### Crystals that contain zinc: densities of states near the Fermi level

Calculated with r2SCAN+D3(BJ) in GPAW, the densities of states near the Fermi level of 6 crystals that contain zinc are collected in the table below. Structures used here come from an earlier relaxation with PBE+D3(BJ). From the formula alone follows the mean atomic mass, which is therefore not a calculated quantity.

| crystal | mean atomic mass (u) | DOS within 0.2 eV of the Fermi level (states/eV per atom) |
|---|---|---|
| Zn2BiBr (R3m) | 104.9 | 0.140 |
| ZnSe2 (CdI2 type) | 74.4 | 0.643 |
| ZnSnN2 (P-6m2) | 53.0 | 0.237 |
| ZnGeN2 (P-6m2) | 41.5 | 0.326 |
| ZnSiCS (R3m) | 34.4 | 0.168 |
| ZnSiN2 (P-6m2) | 30.4 | 0.256 |

In this table, the density of states near the Fermi level and the mean atomic mass show no clear relation. Of all entries, ZnSe2 shows the highest density of states near the Fermi level and Zn2BiBr the lowest, with 0.643 states/eV per atom and 0.140 states/eV per atom respectively. Down one group of the periodic table, the series ZnSiN2 0.256 states/eV per atom, ZnGeN2 0.326 states/eV per atom, ZnSnN2 0.237 states/eV per atom shows a density of states near the Fermi level that goes up at some steps and down at others.